The density and mean nearest-neighbour distance of 8 crystals of space group P6/mmm are tabulated below. I obtained them from calculations with r2SCAN+rVV10, carried out in the unnamed plane-wave code.

<table>
<tr><th>crystal</th><th>density (g/cm³)</th><th>mean nearest-neighbour distance (Å)</th></tr>
<tr><td>LaIr3Ge2</td><td>13.591</td><td>2.63</td></tr>
<tr><td>CdRe3Ge2</td><td>12.746</td><td>2.62</td></tr>
<tr><td>ThNi2</td><td>10.814</td><td>2.56</td></tr>
<tr><td>ThCo2</td><td>11.154</td><td>2.52</td></tr>
<tr><td>ZrCo6Ge6</td><td>8.792</td><td>2.42</td></tr>
<tr><td>MgB2</td><td>2.671</td><td>2.01</td></tr>
<tr><td>MoO3</td><td>4.036</td><td>1.89</td></tr>
<tr><td>ZnC6</td><td>2.226</td><td>1.72</td></tr>
</table>

The density ranges from 2.226 g/cm³ for ZnC6 to 13.591 g/cm³ for LaIr3Ge2. Sorting the table by mean nearest-neighbour distance puts most crystals in a similar order by density, so a larger mean nearest-neighbour distance usually means a higher density. An example against the trend: ThNi2 has a larger mean nearest-neighbour distance than ThCo2, 2.56 Å compared with 2.52 Å, and still a lower density, 10.814 g/cm³ compared with 11.154 g/cm³. Mean density: 11.710 g/cm³ for the 3 crystals that contain germanium, 6.180 g/cm³ for the others.